In the table below are the volume per atom and density of 11 crystals of space group P4mm. These values were not taken from elsewhere but calculated by us with PBE in GPAW.

| crystal | volume per atom (Å³) | density (g/cm³) |
|---|---|---|
| Pd3PtSi4 | 14.633 | 8.89 |
| ZrNbZn2 | 17.390 | 7.52 |
| Na2Re2AsP | 18.877 | 7.69 |
| Nb2Mo2Si7Ge | 14.405 | 6.21 |
| TiGeO3 | 13.233 | 4.23 |
| Sr2ZrTiO6 | 13.525 | 5.04 |
| Sr2TiSnO6 | 13.144 | 5.53 |
| Cu2PbAsP | 21.427 | 6.82 |
| AlAgPtIr | 15.477 | 14.01 |
| Ta2Mo2Si7Ge | 14.406 | 7.91 |
| InCuO2 | 13.370 | 6.53 |

In most cases, the crystals whose volume per atom is larger are also those whose density is higher. Against this trend, Cu2PbAsP combines a larger volume per atom than Pd3PtSi4 (21.427 Å³ versus 14.633 Å³) with a density that is lower (6.82 g/cm³ versus 8.89 g/cm³).

To obtain the density, the mean atomic mass in u is divided by the volume per atom in Å³, and the quotient is multiplied by 1.6605 to express it in g/cm³. The largest volume per atom in the table belongs to Cu2PbAsP (21.427 Å³), and the smallest to Sr2TiSnO6 (13.144 Å³).

These results leave open whether every one of the crystals can be produced, since some of them exist only as calculated structures.